### Computed transverse speed of sound and Young's modulus of crystals that contain germanium

Below are 6 crystals that contain germanium. Their transverse speed of sound and Young's modulus come from RPBE calculations carried out in GPAW. Only the mean atomic mass is taken from the formula. The other values are calculated.

| crystal | structure | transverse speed of sound (km/s) | mean atomic mass (u) | Young's modulus (GPa) |
|---|---|---|---|---|
| Ge3As4 | P-43m | 2.337 | 73.9 | 66.74 |
| SiGeSn2 | P-4m2 | 2.573 | 84.5 | 76.63 |
| Ge4Te3S | Pm-3m | 2.663 | 88.2 | 92.64 |
| Ge4TeS3 | Pm-3m | 2.998 | 64.3 | 100.09 |
| SiGe | P-6m2 | 3.758 | 50.4 | 125.77 |
| GeO2 | rutile | 4.561 | 34.9 | 299.38 |

If the table is sorted by Young's modulus, the transverse speeds of sound are sorted as well, in the same direction.